**Crystals of the WC type: calculated density of states near the Fermi level and Fermi velocity**

We calculated the density of states near the Fermi level and Fermi velocity of 8 crystals of the WC type with PW91, using VASP, and collect the results in the table below. Prior to these calculations, the crystal structures were relaxed with PBEsol. The column for the mean atomic mass contains values derived from the chemical formulae, not from the calculations.

| crystal | mean atomic mass (u) | DOS within 0.2 eV of the Fermi level (states/eV per atom) | mean Fermi velocity (×10⁵ m/s) |
|---|---|---|---|
| FeCo | 57.4 | 1.765 | 2.490 |
| CoCu | 61.2 | 1.064 | 2.987 |
| MnCo | 56.9 | 1.307 | 3.173 |
| CoPd | 82.7 | 1.047 | 3.240 |
| CoRh | 80.9 | 1.292 | 3.261 |
| CrC | 32.0 | 0.325 | 3.772 |
| MoP | 63.5 | 0.384 | 6.270 |
| WP | 107.4 | 0.376 | 6.889 |

Values of the density of states near the Fermi level span the interval between 0.325 states/eV per atom, found for CrC, and 1.765 states/eV per atom, found for FeCo. A higher Fermi velocity is, for most of the crystals, accompanied by a lower density of states near the Fermi level. Comparing MnCo and CoCu shows a deviation from this behaviour, since MnCo combines a higher Fermi velocity (3.173 ×10⁵ m/s against 2.987 ×10⁵ m/s) with a density of states near the Fermi level that is higher (1.307 states/eV per atom against 1.064 states/eV per atom). The mean density of states near the Fermi level is 1.295 states/eV per atom among the 5 crystals that contain cobalt and 0.362 states/eV per atom among the remaining ones.